Calculated densities of states near the Fermi level for crystals that contain tantalum

The table below lists densities of states near the Fermi level for 14 crystals that contain tantalum, calculated with LDA in Quantum ESPRESSO 7.5. Geometries come from an earlier relaxation with PBE. The mean atomic mass is not a calculated result. It follows from the formula.

```
crystal,structure,DOS within 0.2 eV of the Fermi level (states/eV per atom),mean atomic mass (u)
TaNbGe2,P4/mmm,0.71,104.78
TaSi2,P6_222,0.34,79.04
TiTaN2,R-3m,0.43,64.21
TaAl,WC type,0.52,103.97
ZrTaNb2N4,R3m,0.42,64.25
TaSi,Cmmm,0.42,104.52
Ta2VSi6,C222,0.40,64.59
Ta2CrSi6,C222,0.40,64.71
Ta2Ni,I4/mcm,1.02,140.20
TaNbSe5,Pm,0.61,95.53
Ba2TaSbO6,P4/mmm,0.11,67.34
Ta2N,CdI2 type,0.39,125.30
TaBiSe4,Cmmm,0.24,117.64
TaSiSnC,Pmm2,0.59,84.94
```

The highest density of states near the Fermi level in the table belongs to Ta2Ni at 1.02 states/eV per atom, the lowest to Ba2TaSbO6 at 0.11 states/eV per atom. Knowing density of states near the Fermi level gives no clear indication of mean atomic mass for these crystals. Some of these crystals exist only on paper. Calculations of this kind cannot show whether all of them can be made.